# A table of work function and density of states near the Fermi level for films with (010) faces that contain carbon

The table we put together listed the work function and density of states near the Fermi level of 7 films with (010) faces that contain carbon, all calculated with LDA in GPAW. All the crystal structures had been relaxed beforehand with PBE, and those were the structures the calculations used.

```
crystal,crystal structure,film,work function (eV),DOS within 0.2 eV of the Fermi level (states/eV per atom)
Ta2NbC3(010),Immm,4.5 Å,3.8,0.379
Li3Ge2B3C13(010),–,"12 Å, Ge at the surface",3.7,0.059
HfNbC2(010),Pmmn,9.1 Å,4.0,0.234
Li3Si2B3C13(010),–,"12 Å, Si at the surface",4.0,0.044
Nb3CN2(010),Immm,8.8 Å,3.8,0.476
Si4GeC(010),Cm,5.4 Å,5.1,0.264
MoSi2C3(010),Imm2,4.8 Å,5.6,0.156
```

Here work function did not follow density of states near the Fermi level in either direction in any clear way.